## Distance to the site's neighbours and substitution energy for sulfur-doped crystals

Listed: distance to the site's neighbours and substitution energy of 10 sulfur-doped crystals. All values were calculated with MACE-MPA-0 in MACE 0.3.16.

| crystal | crystal structure | defect | mean distance to neighbours (Å) | substitution energy (eV) |
|---|---|---|---|---|
| RuO2 | P4_2/mnm | S-doped, cell of 24 atoms | 2.131 | 2.00 |
| Al2InAsP2 | P3m1 | S-doped, cell of 24 atoms | 2.503 | -0.17 |
| AlIn5N6 | P3m1 | S-doped, cell of 48 atoms | 2.506 | 0.20 |
| In2AsP | C222 | S-doped, +1% biaxial strain in the (110) plane, cell of 32 atoms | 2.678 | -0.24 |
| Mg3ZnO4 | Pm-3m | S-doped, cell of 32 atoms | 2.326 | 4.97 |
| Si3Ge3N8 | R-3m | S-doped, cell of 28 atoms | 2.179 | 3.97 |
| KNaMg2As2 | Pmm2 | S-doped, −1.5% biaxial strain in the (100) plane, cell of 24 atoms | 2.627 | -1.09 |
| Si2GeN4 | R3m | S-doped, cell of 28 atoms | 2.156 | 3.69 |
| Ti8CN3 | P-4m2 | S-doped, cell of 24 atoms | 2.276 | 2.22 |
| FeNiB2 | Pmn2_1 | S-doped, cell of 32 atoms | 2.204 | 2.22 |

S-doped Mg3ZnO4 has the highest substitution energy (4.97 eV) and S-doped KNaMg2As2 the lowest substitution energy (-1.09 eV). Crystals with a higher substitution energy mostly have a smaller distance to the site's neighbours.

An exception is S-doped Mg3ZnO4: its substitution energy is higher than that of S-doped RuO2 (4.97 eV against 2.00 eV), yet its distance to the site's neighbours is larger (2.326 Å against 2.131 Å). Averaged over the 3 crystals that contain arsenic, the substitution energy is -0.50 eV. Over the remaining crystals it is 2.75 eV.